This entry gives the calculated transverse speed of sound, volume per atom and formation energy for 21 crystals that contain niobium, obtained with PET-OMat-S in UPET. The mean atomic mass does not come from the calculations. It follows from the formula.

| crystal | structure | transverse speed of sound (km/s) | volume per atom (Å³) | formation energy (eV/atom) | mean atomic mass (u) |
|---|---|---|---|---|---|
| HfTi3NbN5 | I4mm | 4.25 | 10.42 | -1.606 | 48.50 |
| NbSi2 | P6_422 | 4.69 | 14.81 | -0.538 | 49.69 |
| NbSiP | P4/nmm | 4.45 | 15.34 | -0.679 | 50.66 |
| ZrNb2CN2 | I4/mmm | 4.36 | 11.65 | -0.998 | 52.84 |
| ZrNbN2 | C2/m | 3.67 | 11.58 | -1.383 | 53.04 |
| Nb3CN2 | Amm2 | 4.47 | 11.93 | -0.783 | 53.12 |
| ZrNb2Mo3N6 | P3m1 | 2.81 | 10.87 | -0.698 | 54.08 |
| TaNb2VN4 | R3m | 2.93 | 10.56 | -0.952 | 59.22 |
| TiNb3Al2Cu6 | P-3m1 | 2.11 | 14.48 | -0.034 | 63.49 |
| HfNb3N4 | C2/c | 4.10 | 11.10 | -1.252 | 64.15 |
| TiNbGe4 | F222 | 3.39 | 16.37 | -0.391 | 71.88 |
| TaNbC2 | R-3m | 3.96 | 11.33 | -0.583 | 74.47 |
| Ta2NbC3 | C2/c | 3.79 | 11.30 | -0.605 | 81.81 |
| Nb2Co3Ru3 | P-4m2 | 3.15 | 13.56 | -0.120 | 83.23 |
| Zr2HfNbW4Si8 | Pm | 3.08 | 15.59 | -0.373 | 88.37 |
| Ta3NbCo8 | P3m1 | 2.85 | 12.65 | -0.203 | 92.27 |
| NbMo2 | P-3m1 | 2.93 | 16.52 | -0.072 | 94.94 |
| NbMo3 | Fm-3m | 3.09 | 16.33 | -0.073 | 95.19 |
| HfNb2WN2 | P4mm | 2.40 | 13.59 | -0.616 | 96.03 |
| Ta3Nb3As5P | Cm | 3.11 | 17.46 | -0.648 | 102.26 |
| TaNbMo | P3m1 | 2.08 | 17.37 | -0.074 | 123.27 |

- No crystal here exceeds NbSi2 in transverse speed of sound (4.69 km/s), and none falls below TaNbMo (2.08 km/s).
- In most pairs of crystals, the one with the higher mean atomic mass has the lower transverse speed of sound.
- One exception involves Ta3Nb3As5P and TiNb3Al2Cu6. The mean atomic mass of Ta3Nb3As5P (102.26 u) exceeds that of TiNb3Al2Cu6 (63.49 u), while its transverse speed of sound (3.11 km/s) is higher than that of TiNb3Al2Cu6 (2.11 km/s).
- The mean atomic mass hardly differs between Nb3CN2 and ZrNb2Mo3N6, at 53.12 u and 54.08 u, while the transverse speed of sound differs clearly, at 4.47 km/s and 2.81 km/s.
- The 4 crystals that contain carbon have a mean transverse speed of sound of 4.14 km/s, the others a mean of 3.24 km/s.

Calculations of this kind do not show whether all of these crystals can be made. Some of them exist only on paper.